**Effective electron mass and band gap of crystals that contain silicon**

We calculated the effective electron mass and band gap of 6 crystals that contain silicon with RPBE, using SIESTA, and collected the results in the table below. Relaxation of the structures was done separately, with PBE.

| crystal | structure | electron mass (mₑ) | band gap (eV) |
|---|---|---|---|
| ZnSiN2 | P3m1 | 0.2 | 0.70 |
| Si3N4 | P31c | 0.7 | 4.65 |
| ZrSi4GeN8 | I-4 | 0.5 | 2.33 |
| Y2SiGeO7 | Cm | 0.5 | 4.58 |
| Si3Ge3N8 | R-3m | 0.3 | 2.56 |
| SiGe2Sn3N8 | Pm | 0.2 | 0.96 |

There is a clear tendency here. Where the band gap is larger, the effective electron mass is usually larger too. Compare Si3Ge3N8 and ZrSi4GeN8. The band gap is 2.56 eV for Si3Ge3N8 and 2.33 eV for ZrSi4GeN8, so Si3Ge3N8 has the larger band gap. Still, its effective electron mass of 0.3 mₑ is smaller than the 0.5 mₑ of ZrSi4GeN8.